Crystals of the CsCl type that contain molybdenum: calculated lattice parameter a and maximum zone-centre phonon frequency without LO shift

The lattice parameter a and maximum zone-centre phonon frequency without LO shift shown here for 7 crystals of the CsCl type that contain molybdenum were obtained by calculation, with EAM as the method and LAMMPS as the program.

| crystal | a (Å) | max. phonon at Γ, no LO shift (cm⁻¹) |
|---|---|---|
| TaMo | 3.22 | 174 |
| AuMo | 3.22 | 153 |
| AgMo | 3.20 | 194 |
| TiMo | 3.20 | 247 |
| WMo | 3.17 | 196 |
| NiMo | 3.02 | 232 |
| CoMo | 3.01 | 237 |

Of all the crystals listed, TiMo has the highest maximum zone-centre phonon frequency without LO shift (247 cm⁻¹) and AuMo the lowest (153 cm⁻¹). If we compare the maximum zone-centre phonon frequency without LO shift with the lattice parameter a, the one generally rises as the other falls, though not in every case. TiMo does not fit this tendency: its maximum zone-centre phonon frequency without LO shift is higher than that of NiMo (247 cm⁻¹ against 232 cm⁻¹), yet its lattice parameter a is larger (3.20 Å against 3.02 Å).